## Computed surface energy, electron affinity and ionisation energy for films with (001) faces

Computed with PBEsol (SIESTA 5.4.2): surface energy, electron affinity and ionisation energy for 10 films with (001) faces.

| crystal | crystal structure | film | surface energy (J/m²) | electron affinity (eV) | ionisation energy (eV) |
|---|---|---|---|---|---|
| TaAgS3(001) | Pnma | 18.4 Å | 0.203 | 5.346 | 5.8 |
| AlGaO3(001) | C2/m | 5.6 Å | 1.155 | 4.633 | 6.7 |
| LaRhO3(001) | Pnma | 10.9 Å | 1.544 | 4.198 | 4.2 |
| GeTe(001) | rock salt | 10.7 Å | 0.432 | 4.164 | 4.7 |
| ZnO(001) | rock salt | 4.3 Å | 1.009 | 4.127 | 5.2 |
| HfGeO4(001) | I4_1/a | 10.5 Å | 1.292 | 3.707 | 7.4 |
| Ti2C(001) | Fd-3m | 4.3 Å | 2.227 | 3.396 | 3.4 |
| ZrSiO4(001) | I4_1/a | 7.8 Å | 1.230 | 3.307 | 7.4 |
| NaCl(001) | rock salt | 14.0 Å | 0.198 | 1.340 | 6.5 |
| K4NaCl5(001) | I4/m | 9.2 Å | 0.173 | 0.627 | 6.0 |

Sorting by the surface energy does not sort the electron affinity in any clear way. The 5 crystals that contain oxygen have a mean surface energy of 1.246 J/m², the others 0.647 J/m². At 2.227 J/m², the surface energy of Ti2C(001) is the highest here. The surface energy of K4NaCl5(001), 0.173 J/m², is the lowest.